Crystals that contain gallium and their density and mean nearest-neighbour distance

We calculated the density and mean nearest-neighbour distance of 7 crystals that contain gallium. The method was GFN1-xTB. The calculations ran in tblite 0.8.0. Unlike the other values, the mean atomic mass is fixed by the formula.

\begin{tabular}{lrrr}
\hline
crystal & density (g/cm³) & mean nearest-neighbour distance (Å) & mean atomic mass (u) \\
\hline
Ga4SbAs3 (Cm) & 5.14 & 2.511 & 78 \\
Ga4BAs5 (R3m) & 4.98 & 2.363 & 66 \\
GaAlAs2 (C2) & 4.49 & 2.438 & 62 \\
Ga2AsP (C2) & 4.39 & 2.457 & 61 \\
Al3Ga2As5 (Imm2) & 4.37 & 2.430 & 60 \\
GaAlP2 (Cm) & 3.00 & 2.404 & 40 \\
Al2GaP3 (Cm) & 2.76 & 2.404 & 36 \\
\hline
\end{tabular}

Ga4SbAs3 has the highest density, with 5.14 g/cm³. Al2GaP3 has the lowest, with 2.76 g/cm³. Here the mean atomic mass and the density put the crystals in exactly the same order.